### Comparing net spin moments per atom across crystals that contain lithium

For 9 crystals that contain lithium, the net spin moments per atom were calculated with r2SCAN. The calculations were done in VASP. The table shows the results. The structures used here come from an earlier relaxation with PBE+U. The calculations did not produce the mean atomic mass. It was worked out from the formula.

| crystal | mean atomic mass (u) | net moment per atom (μB) |
|---|---|---|
| Cs2LiCr3F12 (R-3m) | 36.48 | 0.50 |
| LiV3Fe2O8 (R3m) | 28.53 | 0.43 |
| LiZnCrF6 (P-31c) | 26.48 | 0.33 |
| Li3CrAg2F8 (R-3m) | 31.47 | 0.21 |
| Li2CoNiO4 (Imma) | 24.44 | 0.12 |
| CsLi7Fe2O6 (C2/m) | 24.32 | 0.00 |
| LiVW2O9 (P-3m1) | 43.81 | 0.00 |
| Li2NbV3O8 (Cc) | 27.69 | 0.00 |
| Li2VTlO4 (P2/c) | 41.65 | 0.00 |

Knowing the mean atomic mass of a crystal in this table does not help much to guess its net spin moment per atom. I split the table into two groups. The 6 crystals that contain oxygen have a mean net spin moment per atom of 0.09 μB. For the rest, the mean is 0.35 μB.